For 9 crystals of four elements, density, volume per atom and band gap were calculated with PBE0 in VASP and are given in the table. Unlike the other columns, the mean atomic mass followed directly from the formula.

```
crystal     structure  mean atomic mass (u)  density (g/cm³)  volume per atom (Å³)  band gap (eV)
Cu2HgGeTe4      I-42m                 113.8              6.6                  28.7          1.015
Cu2HgSnTe4      I-42m                 119.6              6.6                  30.3          1.007
MgSnPbTe3        P3m1                 122.2              6.6                  31.0          0.999
LiAlCd2Te4      I-42m                  96.1              4.9                  32.6          2.997
NaAlCd2Te4      I-42m                  98.1              4.7                  34.8          2.607
Mg2GaAuS4       I-42m                  55.4              4.2                  21.9          3.206
SrGaSiH          P3m1                  46.6              4.1                  18.7          1.609
Na2AlBSe4         I-4                  50.0              3.6                  22.9          4.351
AlSiCN           P3m1                  20.3              3.3                  10.3          5.154
```

On the whole, a higher density went with a smaller band gap in this table. Against this tendency, LiAlCd2Te4 had a higher density than SrGaSiH (4.9 g/cm³ and 4.1 g/cm³) but a larger band gap (2.997 eV and 1.609 eV).

These results say nothing about whether each crystal can be made. Some of them exist only on paper.